**Crystals of space group Pnma that contain boron: density and lattice parameter a**

We calculated the density and lattice parameter a for 7 crystals of space group Pnma that contain boron using PBEsol in GPAW, and the results are gathered in the table. Unlike the other columns, the mean atomic mass comes from the formula alone and needs no calculation.

```
crystal  density (g/cm³)   a (Å)  mean atomic mass (u)
FeB2                6.04  4.7887                    26
CoB                 7.65  5.0949                    35
FeB                 7.09  5.3491                    33
MnB                 6.70  5.3795                    33
CrB                 6.36  5.4531                    31
CoWB               13.98  5.6845                    85
TiB                 4.68  6.0607                    29
```

There is no clear trend linking the lattice parameter a to the mean atomic mass in this set. At 6.0607 Å, TiB tops the table in lattice parameter a, while FeB2 sits at the bottom with 4.7887 Å.